## Data memo: lattice parameter a and density of crystals of space group P2

This table collects lattice parameter a and density for 10 crystals of space group P2, all obtained from LAK calculations in VASP 6.6.1.

| crystal | a (Å) | density (g/cm³) |
|---|---|---|
| Si3GeO8 | 4.15 | 4.857 |
| Ti3GeO8 | 4.53 | 4.658 |
| WMoSi4 | 4.60 | 8.069 |
| GeSn3O8 | 4.66 | 6.801 |
| HfTiWSi6 | 4.78 | 7.338 |
| ZrTiWSi6 | 4.80 | 6.151 |
| NbVIn2O8 | 4.85 | 5.795 |
| TaNbIn2O8 | 4.90 | 6.994 |
| Ti4TaSiGe6 | 5.05 | 7.089 |
| SnSiO4 | 5.79 | 4.131 |

Sorting by density gives no clear ordering of the lattice parameter a.